### Table of maximum atomic spin moment and maximum gap near the Fermi level for point defects in crystals that contain silicon

Calculations with PBE in CP2K gave the maximum atomic spin moment and maximum gap near the Fermi level of 8 point defects in crystals that contain silicon. These values are collected in the table.

| crystal | crystal structure | defect | max. spin moment of an atom (μB) | max. gap near the Fermi level (eV) |
|---|---|---|---|---|
| TiPtSi | half-Heusler | 12.5% Mn | 3.945 | 0.3 |
| SiGe5N8 | Pm | C-doped, cell of 28 atoms | 0.912 | 1.2 |
| Si3Ge3N8 | R3 | C-doped, cell of 28 atoms | 0.785 | 1.2 |
| ZrSiC2 | P3m1 | La-doped, cell of 32 atoms | 0.616 | 0.4 |
| Si5GeN8 | I-4 | N vacancy (next to 1 Ge and 2 Si), cell of 27 atoms | 0.480 | 1.1 |
| Si2GeN4 | Pm | Sb-doped, cell of 28 atoms | 0.475 | 1.5 |
| Si4SN4O | Cm | N vacancy (site 1 of 2), cell of 29 atoms | 0.419 | 1.3 |
| Si3GeO8 | P2/m | Bi-doped, cell of 48 atoms | 0.363 | 1.5 |

- Crystals with a larger maximum gap near the Fermi level mostly have a smaller maximum atomic spin moment.
- C-doped SiGe5N8 is an exception. Its maximum gap near the Fermi level is larger than that of La-doped ZrSiC2, 1.2 eV against 0.4 eV. Yet its maximum atomic spin moment is larger, 0.912 μB against 0.616 μB.
- The crystals that contain germanium number 5. They have a mean maximum atomic spin moment of 0.603 μB. For the rest it is 1.660 μB.
- TiPtSi with 12.5% Mn has the largest maximum atomic spin moment in the table, at 3.945 μB. Bi-doped Si3GeO8 has the smallest, at 0.363 μB.